The table below lists the calculated formation energy, density and volume per atom of 8 crystals that contain calcium, obtained with PBE in GPAW 26.7.0. The mean atomic mass in the table requires no calculation, since it follows from the formula. One should expect PBE to give slightly too large volumes, and correspondingly slightly too low densities. Calculations of this kind do not tell us whether all of these crystals can actually be made, and some of them exist only on paper.

| crystal | structure | mean atomic mass (u) | formation energy (eV/atom) | density (g/cm³) | volume per atom (Å³) |
|---|---|---|---|---|---|
| Ca2BiBr | P-6m2 | 92.26 | −1.2308 | 4.457 | 34.372 |
| CaYAgGe | C2/m | 77.37 | −0.4966 | 5.103 | 25.179 |
| CaLi2Si | Pm-3m | 20.51 | −0.0728 | 1.688 | 20.177 |
| Ca2CuBiO4 | P4/mmm | 52.08 | −1.5287 | 5.853 | 14.776 |
| CaZnPt2F12 | P-1 | 45.22 | −2.0328 | 5.182 | 14.491 |
| CaWO4 | I4_1/a | 47.99 | −2.6474 | 5.899 | 13.507 |
| CaZrTiPbO6 | F-43m | 48.24 | −2.7201 | 6.078 | 13.179 |
| CaSnO3 | I4/mcm | 41.36 | −2.1695 | 5.314 | 12.924 |

Of all entries, Ca2BiBr shows the largest volume per atom, 34.372 Å³, and CaSnO3 the smallest, 12.924 Å³. There is a general trend for the formation energy to be higher where the volume per atom is larger.

Ca2BiBr does not fit this tendency: its volume per atom is larger than that of CaLi2Si (34.372 Å³ against 20.177 Å³), yet its formation energy is lower (−1.2308 eV/atom against −0.0728 eV/atom). The mean volume per atom is 13.596 Å³ among the 4 crystals that contain oxygen and 23.555 Å³ among the rest.